# Formation energy and volume per atom of crystals that contain thulium, calculated values

This entry collects the formation energy and volume per atom of 9 crystals that contain thulium. The values are results of PBE calculations performed with VASP. The mean atomic mass is not a result of the calculations. It follows directly from the chemical formula.

| crystal | formation energy (eV/atom) | volume per atom (Å³) | mean atomic mass (u) |
|---|---|---|---|
| Tm2Fe17C3 (R-3m) | -0.09 | 12.03 | 60 |
| TmInCo2Sn (P4/nmm) | -0.15 | 18.98 | 104 |
| TmCo3Ge (P4/nmm) | -0.26 | 15.01 | 84 |
| TmNi10Ge2 (P4/nmm) | -0.31 | 12.33 | 69 |
| Tm3ZnNi2 (Fd-3m) | -0.33 | 19.19 | 115 |
| TmFeSb3 (Pbcm) | -0.40 | 22.47 | 118 |
| Tm2Ni5B4 (Fmmm) | -0.45 | 11.42 | 61 |
| TmMnSi (Pnma) | -0.56 | 17.75 | 84 |
| TmNiB4 (Pbam) | -0.56 | 9.40 | 45 |

The largest volume per atom in the table belongs to TmFeSb3 (22.47 Å³). The smallest is that of TmNiB4 (9.40 Å³). The volume per atom generally increases with the mean atomic mass. Where the mean atomic mass is higher, the volume per atom is for the most part larger too. An exception is found in Tm2Ni5B4 and Tm2Fe17C3. The mean atomic mass of Tm2Ni5B4 is higher (61 u against 60 u), but its volume per atom, at 11.42 Å³, is smaller than that of Tm2Fe17C3, at 12.03 Å³. A mean volume per atom of 13.09 Å³ is found for the 4 crystals that contain nickel, and one of 17.25 Å³ for all other crystals in the table.